The table lists the volume per atom, lattice parameter b and density of 7 crystals of space group Pmm2 that contain nitrogen, all calculated with MS2 in VASP 6.6.1.

| crystal | volume per atom (Å³) | b (Å) | density (g/cm³) |
|---|---|---|---|
| Al2B2PN3 | 9.47 | 2.98 | 3.3 |
| Hf2SeN | 15.41 | 3.27 | 12.1 |
| Al3InP3N | 18.35 | 3.77 | 3.4 |
| Al2Ga2PN3 | 12.70 | 3.33 | 4.4 |
| Al2In2PN3 | 14.85 | 3.54 | 5.0 |
| GaInSbN | 20.56 | 4.25 | 6.5 |
| AlGaSbN | 18.19 | 4.05 | 5.3 |

Of the crystals in the table, GaInSbN had the largest lattice parameter b, at 4.25 Å, and Al2B2PN3 the smallest, at 2.98 Å. Where the lattice parameter b was larger, the volume per atom was usually larger too. One counterexample was Al2Ga2PN3, whose lattice parameter b of 3.33 Å was larger than that of Hf2SeN, at 3.27 Å. Its volume per atom, 12.70 Å³, was nevertheless smaller than the 15.41 Å³ found for Hf2SeN. Averaged over the 3 crystals that contain gallium, the lattice parameter b was 3.88 Å. For the rest it was 3.39 Å.

These calculations did not establish that all of the crystals can be made. Some of them have been described only on paper.